Here are 6 crystals of space group F-43m that contain fluorine, each with its formation energy and lattice parameter a as calculated by PET-MAD-S 1.6. The calculations were run in UPET 0.3.1.

```
crystal  formation energy (eV/atom)  a (Å)
InBSF4                       -2.075  7.072
InBSeF4                      -2.118  7.219
InBTeF4                      -2.154  7.535
CsKPdF6                      -2.343  8.670
KAgSnF6                      -2.492  8.730
KNaGeF6                      -2.972  8.095
```

No crystal here exceeds InBSF4 in formation energy, which reaches -2.075 eV/atom, and none falls below KNaGeF6, at -2.972 eV/atom. There is a general tendency in the table for a higher formation energy to go along with a smaller lattice parameter a. One exception is CsKPdF6. Its formation energy of -2.343 eV/atom is higher than the -2.972 eV/atom of KNaGeF6, but its lattice parameter a, at 8.670 Å, is larger than that of KNaGeF6, at 8.095 Å. If we separate the 3 crystals that contain indium from the rest, the mean formation energy comes to -2.116 eV/atom for that group and -2.602 eV/atom for the others.